Using PBE+D3(BJ) in VASP 6.6.1, we obtained the net spin moment per atom, degree of spin polarisation near the Fermi level and density of states near the Fermi level of 10 crystals of four elements. The table shows them. Mean atomic masses are taken from the formula alone.

| crystal | structure | mean atomic mass (u) | net moment per atom (μB) | degree of spin polarisation (%) | DOS within 0.2 eV of the Fermi level (states/eV per atom) |
|---|---|---|---|---|---|
| VMn2SbTe5 | P3m1 | 102 | 1.28 | 57 | 0.64 |
| VGaSe2S2 | P-6m2 | 57 | 0.22 | 36 | 0.68 |
| HfTaVSe6 | R3 | 98 | 0.19 | 42 | 0.47 |
| VPbSe3S | P3m1 | 88 | 0.19 | 56 | 0.60 |
| VPt2Te2Se4 | C2/m | 112 | 0.18 | 60 | 0.54 |
| ZrVSe3S | P3m1 | 69 | 0.17 | 56 | 0.35 |
| VGaSe2S2 | P-4m2 | 57 | 0.16 | 60 | 0.49 |
| HfTiVTe6 | P3m1 | 116 | 0.13 | 35 | 0.52 |
| Al2CuSnO6 | P-3m1 | 33 | 0.12 | 91 | 0.31 |
| TiZnPbS4 | R3m | 64 | 0.02 | 16 | 0.47 |

VMn2SbTe5 has the largest net spin moment per atom, 1.28 μB. TiZnPbS4 has the smallest net spin moment per atom, 0.02 μB. Crystals with a higher density of states near the Fermi level tend to have a larger net spin moment per atom. Compare HfTiVTe6 with HfTaVSe6. The density of states near the Fermi level of HfTiVTe6 is higher, at 0.52 states/eV per atom against 0.47 states/eV per atom. But its net spin moment per atom is smaller, at 0.13 μB against 0.19 μB.